## Table of outward shift of the neighbours, maximum shift of a host atom and defect formation energy for point defects in crystals that contain magnesium

For 11 point defects in crystals that contain magnesium, the outward shift of the neighbours, maximum shift of a host atom and defect formation energy were computed with PBE using VASP, and the results are collected in the following table.

| crystal | crystal structure | defect | mean outward shift of neighbours (Å) | max. shift of a host atom (Å) | defect formation energy (eV) |
|---|---|---|---|---|---|
| MgF2 | rutile | F vacancy, +1.5% biaxial strain in the (001) plane, cell of 23 atoms | 0.0 | 0.035 | 6.79 |
| MgZn3Te4 | P-43m | Zn-on-Mg antisite, cell of 32 atoms | -0.1 | 0.099 | 0.73 |
| CaMg2As2 | P-3m1 | Ca-on-Mg antisite, cell of 30 atoms | 0.1 | 0.128 | -0.20 |
| Mg2CoO4 | spinel | Mg vacancy, cell of 27 atoms | 0.1 | 0.164 | 6.85 |
| MgGa4CdO8 | F-43m | Cd-on-Ga antisite, cell of 28 atoms | 0.2 | 0.239 | 3.90 |
| MgZnO2 | Cm | O vacancy (next to 3 Mg and 1 Zn), −2% biaxial strain in the (10-10) plane, cell of 31 atoms | -0.1 | 0.360 | 5.21 |
| MgAl2Ir | Heusler | Ir-on-Al antisite, cell of 32 atoms | 0.0 | 0.366 | 0.69 |
| MgSnBi2 | R3m | Mg-on-Sn antisite, cell of 28 atoms | 0.0 | 0.380 | 0.26 |
| MgSnAs2 | R3m | As vacancy (next to 3 Mg and 1 Sn), cell of 27 atoms | 0.0 | 0.432 | 1.03 |
| MgTe | Cmc2_1 | Te vacancy, +1.5% biaxial strain in the (10-10) plane, cell of 31 atoms | -0.3 | 0.498 | 1.93 |
| MgZn2CdS4 | P3m1 | S vacancy (next to 1 Cd and 3 Zn), cell of 31 atoms | -0.1 | 0.857 | 3.11 |

The lowest defect formation energy was calculated for the Ca-on-Mg antisite in CaMg2As2, -0.20 eV, whereas the Mg vacancy in Mg2CoO4 reaches the highest defect formation energy in the set, 6.85 eV. No tendency linking the defect formation energy to the maximum shift of a host atom could be identified from these data.

The defects are neutral, and their energies refer to atoms exchanged with the pure elements.